## Density of states near the Fermi level and mean nearest-neighbour distance across crystals that contain cobalt

Values for density of states near the Fermi level and mean nearest-neighbour distance of 15 crystals that contain cobalt come from PBEsol calculations run in VASP 6.6.1. The mean atomic mass is not a computed result, it follows from the formula.

```
crystal,structure,mean atomic mass (u),DOS within 0.2 eV of the Fermi level (states/eV per atom),mean nearest-neighbour distance (Å)
CoPt3B4,Pm,86,0.243,2.00
Ti2Co3PtSi2,Pm,65,0.787,2.37
CoRhAs,P-62m,79,1.205,2.39
FeCo,Cm,57,0.796,2.41
Fe3Co2Ni,Cmmm,57,0.937,2.42
Ti2CoNiPd2Si2,Pm,60,0.676,2.43
Co2Ni,Cm,59,0.939,2.43
FeCo3,C2/m,58,0.949,2.44
FeCo2Ni3,C2/m,58,1.093,2.44
Co7W,P4/mmm,75,0.952,2.45
FeCo3Ni3Pt,Pmm2,75,1.022,2.45
Al3CoNi2,Cmmm,43,0.590,2.46
Co3Sn2Te2,R-3m,96,0.780,2.53
MnFeCo3Pd3,R-3m,76,0.996,2.61
YCo2Pb2,I4/mmm,124,0.838,2.68
```

The mean atomic mass says little about the mean nearest-neighbour distance here. At 2.68 Å, the mean nearest-neighbour distance of YCo2Pb2 is the largest here. The mean nearest-neighbour distance of CoPt3B4, 2.00 Å, is the smallest.